### Worked example: the maximum atomic spin moments of crystals of space group C2/m

Here we look at 9 crystals of space group C2/m. Their maximum atomic spin moments, as listed below, are results of calculations with PBE+U, performed in VASP. Unlike the other columns, the mean atomic mass does not come from the calculations but from the formula of each crystal.

| crystal | mean atomic mass (u) | max. spin moment of an atom (μB) |
|---|---|---|
| Mn4Bi2O11 | 48 | 3.05 |
| Mn4PbO8 | 43 | 4.34 |
| HfMn9O20 | 33 | 3.19 |
| NiWBiO6 | 61 | 1.75 |
| V2CrFeO8 | 28 | 4.30 |
| NiSnOF5 | 36 | 1.89 |
| LiMn3O4 | 29 | 4.56 |
| CsNaNiO2 | 49 | 1.60 |
| Ca2VSbO6 | 35 | 1.86 |

The table suggests an inverse connection between maximum atomic spin moment and mean atomic mass. Crystals with a larger maximum atomic spin moment usually show a lower mean atomic mass. The trend does not hold for Mn4Bi2O11 and Ca2VSbO6. Although the maximum atomic spin moment of Mn4Bi2O11 is larger (3.05 μB compared with 1.86 μB), its mean atomic mass of 48 u is higher than the 35 u of Ca2VSbO6.

Of the crystals in the table, LiMn3O4 has the largest maximum atomic spin moment, 4.56 μB, and CsNaNiO2 has the smallest, 1.60 μB. If we separate the 3 crystals that contain nickel from the rest, we find an average maximum atomic spin moment of 1.75 μB for this group and 3.55 μB for the remaining crystals.